### Results on Poisson's ratio, transverse speed of sound and Young's modulus for crystals that contain silicon

This report covers 19 crystals that contain silicon. Their Poisson's ratio, transverse speed of sound and Young's modulus were obtained from PET-OMAD-S calculations carried out in UPET and are given in the following table.

```
crystal      structure  Poisson's ratio  transverse speed of sound (km/s)  Young's modulus (GPa)
Pd4Si3Ge            R3             0.43                             1.625                  64.00
MgSiAs2         Pna2_1             0.31                             2.672                  66.99
Hf2Si4Ge3C3       P3m1             0.37                             2.292                  83.77
Si5GeSn2          Cmm2             0.29                             2.923                  87.54
Si8GeSn3            C2             0.28                             3.039                  91.31
Si3Ge7             R3m             0.25                             3.093                 107.64
ZnSiAs2          I-42d             0.25                             3.042                 108.83
TiPtSiGe          P2_1             0.36                             2.263                 126.34
GaCu6Si           Pmm2             0.33                             2.464                 137.02
HfSiC2           P-4m2             0.36                             2.747                 151.52
NbSi              Cmmm             0.33                             3.198                 176.52
HfSiS           P4/nmm             0.24                             3.266                 215.13
ZrSi3C4           Amm2             0.30                             4.600                 216.27
HfMoSi            Ima2             0.28                             2.910                 225.76
ZrWSi3Ge          Amm2             0.25                             3.507                 244.06
Re2SiGe           P2_1             0.32                             2.642                 258.07
HfWSi             Pnma             0.25                             2.979                 294.30
Si2SnC3         Cmc2_1             0.21                             5.246                 324.94
ZrSi4GeN8          R3m             0.22                             6.040                 430.50
```

Crystals with a higher transverse speed of sound tend to have a lower Poisson's ratio, although the relation is not strict. This does not hold for NbSi and HfMoSi. The transverse speed of sound is 3.198 km/s for NbSi and 2.910 km/s for HfMoSi, while the Poisson's ratio is 0.33 and 0.28, so the Poisson's ratio of NbSi is higher.

The present calculations do not address whether all of these crystals can be made. Certain of them exist only on paper.